The table below lists the density and lattice parameter a of 14 crystals with the rock-salt structure, all calculated with PBE in VASP 6.6.1. It is worth remembering that PBE usually overestimates volumes slightly, and the densities are correspondingly slightly too low.

```
crystal  density (g/cm³)  a (Å)
SbC                 7.60   4.88
NaCu                2.92   5.82
BiAs                8.56   6.04
BaS                 4.18   6.46
CaHf                5.75   6.32
BeAu               11.96   4.85
LiH                 0.82   4.00
NbTe                7.98   5.68
AgAs                7.52   5.44
SiPb                7.77   5.86
ScAl                2.63   5.66
CdO                 7.80   4.78
MnAs                6.24   5.15
PtSe               12.39   5.28
```

We could not find any clear connection between the density and the lattice parameter a in these crystals.